### Calcium-doped crystals: calculated substitution energy, distance to the site's neighbours and change in volume per atom

Calculated values of substitution energy, distance to the site's neighbours and change in volume per atom are reported here for 19 calcium-doped crystals. They were obtained with SevenNet at the SevenNet-0 level.

| crystal | crystal structure | defect | substitution energy (eV) | mean distance to neighbours (Å) | change in volume (%) |
|---|---|---|---|---|---|
| BaTiO3 | R3m | Ca-doped, cell of 45 atoms | 0.23 | 2.85 | -1.305 |
| La2PN | R-3m | Ca-doped, cell of 28 atoms | 0.86 | 2.87 | -0.628 |
| Sr3Ti2O7 | I4/mmm | Ca-doped, cell of 48 atoms | 0.31 | 2.76 | -0.464 |
| LaAlO3 | R-3c | Ca-doped, cell of 40 atoms | 2.89 | 2.72 | -0.429 |
| Ba2YRuO6 | Fm-3m | Ca-doped, cell of 40 atoms | 2.25 | 2.28 | 0.026 |
| YNbNi2Sn2 | R3m | Ca-doped, cell of 24 atoms | 0.68 | 3.02 | 0.108 |
| YGaN2 | P-4m2 | Ca-doped, cell of 32 atoms | 1.93 | 2.32 | 0.115 |
| YRu2Si2 | I4/mmm | Ca-doped, cell of 25 atoms | 0.80 | 3.25 | 0.286 |
| YMgAg | P-62m | Ca-doped, cell of 27 atoms | 0.06 | 3.30 | 0.456 |
| La3Y | P6_3/mmc | Ca-doped, cell of 24 atoms | 0.17 | 3.76 | 0.938 |
| CdS | zinc blende | Ca-doped, cell of 32 atoms | -2.48 | 2.69 | 1.044 |
| LaLuO3 | P3m1 | Ca-doped, cell of 30 atoms | 2.91 | 2.33 | 1.353 |
| Cu2ZnSnS4 | I-42m | Ca-doped, cell of 32 atoms | -1.75 | 2.64 | 1.396 |
| LiC | Immm | Ca-doped, −1% biaxial strain in the (001) plane, cell of 64 atoms | -0.79 | 2.55 | 1.411 |
| Mg8SiGe3 | Pm-3m | Ca-doped, cell of 24 atoms | -0.40 | 2.88 | 2.835 |
| YTaO4 | P2/c | Ca-doped, cell of 24 atoms | 3.22 | 2.53 | 3.663 |
| MgCdC2O6 | R-3 | Ca-doped, cell of 40 atoms | -0.85 | 2.31 | 4.030 |
| Li2BrCl | P4/mmm | Ca-doped, cell of 32 atoms | -1.37 | 2.77 | 4.715 |
| Li3Bi | Fm-3m | Ca-doped, cell of 32 atoms | 0.12 | 3.20 | 5.152 |

The data do not reveal any clear connection between the substitution energy and the distance to the site's neighbours. Ca-doped La3Y shows the largest distance to the site's neighbours of all entries, 3.76 Å. At the other end of the range lies Ca-doped Ba2YRuO6, with 2.28 Å. Taking the 7 entries that contain oxygen separately, we obtain a mean distance to the site's neighbours of 2.54 Å, against 2.94 Å for the rest of the table. The defects considered are neutral. Defect energies are given with respect to the pure elements as the reservoirs for added or removed atoms.